# Crystals of space group C2/c: formation energy, band gap and mean nearest-neighbour distance

The table lists 11 crystals of space group C2/c with their formation energy, band gap and mean nearest-neighbour distance. We calculate all values with PBEsol in VASP.

```
crystal	formation energy (eV/atom)	band gap (eV)	mean nearest-neighbour distance (Å)
LuYSi2O7	-3.3206	4.70	1.743
NbVO4	-2.5521	0.00	1.932
NaLiV2O6	-2.3873	3.11	1.781
RbSbO2	-1.5798	2.12	2.190
CdSe2O5	-0.9549	3.04	1.781
YIn2N3	-0.5441	0.96	2.311
K3Bi2	-0.3379	0.00	3.351
SrSe2C2N2	-0.3011	3.19	1.567
CuS	-0.1750	0.00	2.265
CoIr2	0.0116	0.00	2.577
Co2Pd	0.0822	0.00	2.487
```

The mean nearest-neighbour distance and the band gap tend to move in opposite directions. A larger mean nearest-neighbour distance usually goes with a smaller band gap. NbVO4 has a mean nearest-neighbour distance of 1.932 Å and a band gap of 0.00 eV. YIn2N3 has a larger mean nearest-neighbour distance, 2.311 Å. Its band gap, 0.96 eV, is nonetheless larger. This pair goes against the trend. K3Bi2 has the largest mean nearest-neighbour distance in the table, at 3.351 Å. SrSe2C2N2 has the smallest, at 1.567 Å. Calculations like these leave open whether each crystal can actually be made. A few may exist only on paper.